Calculated densities of states near the Fermi level of crystals of space group Amm2

This entry covers 7 crystals of space group Amm2. Their densities of states near the Fermi level were calculated with LDA, using SIESTA. r2SCAN was used for the preceding structure relaxation. The mean atomic mass needs no calculation. The formula fixes it.

```
crystal      DOS within 0.2 eV of the Fermi level (states/eV per atom)  mean atomic mass (u)
Cu2AuSn                                                          0.260                 110.7
Sr4Ga2PN                                                         0.465                  66.9
TaNb4N5                                                          0.114                  62.3
ZrNbPt2                                                          0.584                 143.6
Ta2Co4Si3Ge                                                      0.528                  75.5
Si7C                                                             0.083                  26.1
Sr4Al2PN                                                         0.438                  56.2
```

ZrNbPt2 has the highest density of states near the Fermi level in the table, at 0.584 states/eV per atom. Si7C has the lowest, at 0.083 states/eV per atom. Sorting by mean atomic mass roughly sorts by density of states near the Fermi level in the same direction. The match is not exact. Cu2AuSn has a higher mean atomic mass than Sr4Ga2PN, at 110.7 u against 66.9 u. Yet its density of states near the Fermi level is lower, at 0.260 states/eV per atom against 0.465 states/eV per atom.